### Maximum zone-centre phonon frequency without LO shift, Poisson's ratio and Young's modulus of crystals of space group P-3m1

Using UPET with PET-OMAD-S, I obtained maximum zone-centre phonon frequency without LO shift, Poisson's ratio and Young's modulus for 13 crystals of space group P-3m1. These are listed in the table.

```
crystal	max. phonon at Γ, no LO shift (cm⁻¹)	Poisson's ratio	Young's modulus (GPa)
MgCu2N2	451.15	0.36	124
BaMg2Sb2	230.24	0.24	59
Hf2TiN3	559.46	0.25	373
CaMg2Sb2	240.25	0.23	65
Ga2PdSi2	428.74	0.34	72
Hf2MoN3	584.86	0.35	245
Zr2NbC2N	626.05	0.24	380
CrW2O9	1009.44	0.30	270
CdPb2Te3	115.10	0.33	45
WMoC2	729.83	0.22	608
MgPb2SeS2	242.23	0.28	77
Ti4W5	255.06	0.41	98
CaBe2As2	465.00	0.23	117
```

The highest Poisson's ratio in the table belongs to Ti4W5 (0.41), the lowest to WMoC2 (0.22). Within this set, the Young's modulus does not follow the Poisson's ratio in any recognizable manner.